The table lists the degree of spin polarisation near the Fermi level and net spin moment per atom of 9 crystals that contain manganese, calculated with LDA in CP2K. Before these calculations, the structures were relaxed with PBE. The mean atomic mass is fixed by the formula and is not an output of the calculations.

```
crystal             mean atomic mass (u)  degree of spin polarisation (%)  net moment per atom (μB)
MnCd2Cu (P4/mmm)                   85.83                            48.51                     0.962
LaMnCuGe2 (I-4m2)                  80.53                            31.57                     0.722
Mn6GeSn (P4/mmm)                   65.12                            25.21                     1.816
MnZn3 (Cu3Au type)                 62.77                            34.75                     0.682
Mn2Al4NiHg (Pmmm)                  59.64                             0.98                     0.582
Mn3AsC (Pm-3m)                     50.35                            32.82                     0.713
Mn2Al4NiAg (Pmmm)                  48.05                             7.98                     0.536
Mn2Al4GaNi (Pmmm)                  43.28                            13.05                     0.627
NaMnP (P4/nmm)                     36.30                            24.94                     0.510
```

The largest net spin moment per atom belongs to Mn6GeSn (1.816 μB) and the smallest to NaMnP (0.510 μB). The net spin moment per atom and the mean atomic mass tend to rise together. Mn6GeSn and MnCd2Cu go against this: Mn6GeSn has the larger net spin moment per atom (1.816 μB against 0.962 μB), yet its mean atomic mass is lower (65.12 u against 85.83 u). Calculations of this kind do not show whether all of these crystals can be made, and some exist only on paper.